For 14 crystals of two elements I computed the degree of spin polarisation near the Fermi level, density of states near the Fermi level and net spin moment per atom with AM05 in VASP, and the results are collected in the table below.

| crystal | degree of spin polarisation (%) | DOS within 0.2 eV of the Fermi level (states/eV per atom) | net moment per atom (μB) |
|---|---|---|---|
| NiPd (WC type) | 81.6 | 1.9 | 0.5 |
| YNi5 (P6/mmm) | 19.1 | 1.1 | 0.2 |
| CoPd (WC type) | 73.9 | 1.0 | 1.1 |
| CoIr (R-3m) | 5.2 | 1.4 | 0.7 |
| FeRu (R-3m) | 3.8 | 1.4 | 0.7 |
| Ni3Cu (Pmmm) | 71.5 | 1.4 | 0.4 |
| CrB2 (P6/mmm) | 30.4 | 0.8 | 0.1 |
| Co3Ir (Cu3Au type) | 6.2 | 1.5 | 1.0 |
| CoPt (CsCl type) | 82.1 | 1.7 | 1.1 |
| FePd (P4/mmm) | 57.7 | 0.6 | 1.6 |
| CrN (rock salt) | 36.6 | 1.0 | 0.8 |
| FeGe (P6/mmm) | 58.8 | 0.8 | 0.6 |
| NiCu (R-3m) | 24.6 | 0.9 | 0.1 |
| Co5Pd (P-6m2) | 62.9 | 0.9 | 1.4 |

In this table the degree of spin polarisation near the Fermi level and the density of states near the Fermi level show no clear relation to each other. Of all the entries, NiPd shows the highest density of states near the Fermi level (1.9 states/eV per atom) and FePd the lowest (0.6 states/eV per atom).